# Calculated values of mean nearest-neighbour distance, surface energy, ionisation energy and electron affinity across films with (10-11) faces

Using PBEsol as implemented in the unnamed code, we computed the mean nearest-neighbour distance, surface energy, ionisation energy and electron affinity of 16 films with (10-11) faces. The table below summarizes these values.

```
crystal           crystal structure    film  mean nearest-neighbour distance (Å)  surface energy (J/m²)  ionisation energy (eV)  electron affinity (eV)
Zr4HfSe10(10-11)               R-3m   8.5 Å                                 2.58                   0.16                   5.530                    5.46
SrMg2As2(10-11)               P-3m1   6.8 Å                                 2.72                   0.55                   3.931                    2.40
KSbO3(10-11)                    R-3  13.6 Å                                 2.10                   0.66                   4.851                    2.31
BaCd2As2(10-11)               P-3m1  13.9 Å                                 2.78                   0.71                   4.337                    3.93
CaMg2Sb2(10-11)               P-3m1  17.7 Å                                 2.87                   0.81                   4.938                    4.12
Hf2CN4(10-11)                 P-3m1  11.3 Å                                 1.71                   1.00                   5.601                    2.91
CdTiO3(10-11)                   R-3   8.7 Å                                 1.90                   1.09                   6.219                    3.53
MgZn2N2(10-11)                P-3m1  12.8 Å                                 2.06                   1.10                   4.014                    3.68
TiZnO3(10-11)                   R-3   8.4 Å                                 1.85                   1.15                   6.710                    3.97
Ca2SF2(10-11)                 P-3m1   9.0 Å                                 2.29                   1.25                   2.312                    1.19
GeO2(10-11)                  P3_121  10.3 Å                                 1.72                   1.30                   7.601                    6.78
CaSnO3(10-11)                   R-3  13.6 Å                                 2.08                   1.36                   5.113                    2.98
ZnGeO3(10-11)                   R-3   8.2 Å                                 1.82                   1.43                   7.193                    5.45
Sc6TeO12(10-11)                 R-3  11.8 Å                                 1.96                   1.45                   6.224                    3.44
MgGeO3(10-11)                   R-3  12.3 Å                                 1.87                   1.70                   5.956                    3.47
Sc2O3(10-11)                  P-3m1  10.3 Å                                 1.97                   2.03                   2.669                    1.83
```

The ionisation energy and the mean nearest-neighbour distance largely run against each other, so a higher ionisation energy mostly comes with a smaller mean nearest-neighbour distance. An exception is Zr4HfSe10(10-11): its ionisation energy is higher than that of Sc2O3(10-11) (5.530 eV against 2.669 eV), yet its mean nearest-neighbour distance is larger (2.58 Å against 1.97 Å). KSbO3(10-11) and CaMg2Sb2(10-11) have nearly the same ionisation energy (4.851 eV and 4.938 eV), but their mean nearest-neighbour distance differs clearly, at 2.10 Å and 2.87 Å.